**Crystals that contain nickel: calculated volume per atom and density of states near the Fermi level**

The values in this table were calculated, not taken from elsewhere: volume per atom and density of states near the Fermi level for 12 crystals that contain nickel, from PBE runs in Quantum ESPRESSO 7.5.

```
crystal     structure  volume per atom (Å³)  DOS within 0.2 eV of the Fermi level (states/eV per atom)
CoNi3Si4           R3                 11.29                                                      0.302
NiPd2RuGe2      P-4m2                 14.73                                                      0.788
Co2NiRu          Pmm2                 11.71                                                      1.195
Al3NiRu          I4mm                 13.39                                                      0.320
Fe2NiRu        P4/mmm                 12.43                                                      1.649
CoNiSiGe         P2_1                 11.95                                                      0.472
TaNiSi2        Pmn2_1                 13.42                                                      0.522
NiW            P4/mmm                 13.43                                                      0.960
NiPtSi           P3m1                 13.72                                                      0.393
ZrNiMoSi2       I-4m2                 15.42                                                      0.747
NiPd          WC type                 13.43                                                      2.026
FeNi        CsCl type                 11.62                                                      1.594
```

The volume per atom did not follow the density of states near the Fermi level in any clear way here. Averaged over the 5 crystals that contain silicon, the density of states near the Fermi level was 0.487 states/eV per atom. For the others the mean was 1.219 states/eV per atom.

With PBE, volumes tend to come out a little larger than measured, which makes the densities slightly low. Some of these crystals exist only on paper, and calculations like these did not tell whether all of them can be made.